# Crystals of space group Cmcm: mean nearest-neighbour distance and density

The mean nearest-neighbour distance and density in the following table were computed in VASP 6.6.1 with PBEsol, for 7 crystals of space group Cmcm. The mean atomic mass column does not come from the calculations but from the chemical formula.

```
crystal    mean nearest-neighbour distance (Å)  density (g/cm³)  mean atomic mass (u)
CuH2ClO                                   1.43            3.383                  23.4
CaTi2PbO6                                 2.07            6.280                  43.9
MgBi2O5                                   2.13            6.994                  65.3
LaRe2SiC                                  2.23           11.332                 110.3
MnFe2Co                                   2.38            9.475                  56.4
CuAgSe                                    2.42            7.244                  83.5
AgAuSe                                    2.54            9.775                 127.9
```

Looking down the columns, the crystals with the larger mean nearest-neighbour distance usually also have the higher mean atomic mass. This does not hold for MnFe2Co and MgBi2O5. Although MnFe2Co has a larger mean nearest-neighbour distance, 2.38 Å against 2.13 Å, its mean atomic mass of 56.4 u is lower than the 65.3 u of MgBi2O5.